SevenNet-l3i5 calculations in SevenNet 0.13.0 give the mean nearest-neighbour distance and density shown below for 7 crystals that contain zinc. The column of mean atomic mass needs no calculation, since the formula fixes it.

\begin{tabular}{lrrrr}
\hline
crystal & structure & mean nearest-neighbour distance (Å) & mean atomic mass (u) & density (g/cm³) \\
\hline
Zn2Ni2AsP & P4mm & 2.4210 & 59 & 7.194 \\
Zn4TeSeS2 & Pm & 2.4282 & 67 & 4.723 \\
Zn3AsP & P-6m2 & 2.4284 & 60 & 4.868 \\
ZnSnO3 & R3c & 2.0371 & 46 & 6.562 \\
ZnCu & CsCl type & 2.5632 & 64 & 8.257 \\
Zn5Se2S3 & R3m & 2.3895 & 58 & 4.465 \\
ZnCu3O4 & Pmm2 & 1.9859 & 40 & 5.957 \\
\hline
\end{tabular}

ZnCu shows the largest mean nearest-neighbour distance here (2.5632 Å), while ZnCu3O4 shows the smallest (1.9859 Å). Broadly, a crystal with a larger mean nearest-neighbour distance also has a higher mean atomic mass. One case against the tendency is Zn3AsP versus Zn4TeSeS2: mean nearest-neighbour distance 2.4284 Å against 2.4282 Å, but mean atomic mass 60 u against 67 u, so the mean atomic mass of Zn3AsP is lower.